Table of elastic constant C44, formation energy and elastic constant C13: crystals that contain niobium

Using MACE 0.3.16 and MACE-MPA-0, the elastic constant C44, formation energy and elastic constant C13 were calculated for 18 crystals that contain niobium. The results are tabulated below.

```
crystal,structure,C44 (GPa),formation energy (eV/atom),C13 (GPa)
Ta2NbN3,R32,125,-1.0940,243.5
HfNb4C5,R-3m,209,-0.6579,219.3
TaNb4CN4,P3m1,97,-0.8753,217.8
TaNbO4,P-42_1m,69,-2.7013,209.3
TiNb3C2N2,P-6m2,127,-0.9070,198.4
TaNbCN,P4/mmm,63,-0.7555,191.6
Zr2HfNbN4,P-6m2,140,-1.5863,173.6
ZrNbN2,P4/mmm,58,-1.3413,171.9
NbNi2Si2,I4/mmm,84,-0.5816,146.7
NbGaO4,I-4m2,42,-2.3765,128.2
NbAlN2,R-3m,149,-0.9912,125.7
NbAlWC,P6_3mc,120,-0.2958,121.9
Nb3W2Si3,P6_3/mcm,58,-0.4339,120.6
NbAs,I4_1md,94,-0.6528,115.6
NbAl2Co,I-4m2,47,-0.2373,113.7
Nb3Sb2,R-3m,10,-0.1515,96.8
NbAs2,I4/mmm,72,-0.3721,87.4
Nb5P6,P6_3/mcm,89,-0.6453,84.6
```

In general, the elastic constant C13 falls as the formation energy rises, though not in every case. The trend does not hold for HfNb4C5 and NbGaO4. Although the formation energy of HfNb4C5 is higher (-0.6579 eV/atom compared with -2.3765 eV/atom), its elastic constant C13 of 219.3 GPa is higher than the 128.2 GPa of NbGaO4. Although their formation energies are almost equal, at -0.6579 eV/atom and -0.6528 eV/atom, HfNb4C5 and NbAs differ markedly in elastic constant C13: 219.3 GPa against 115.6 GPa.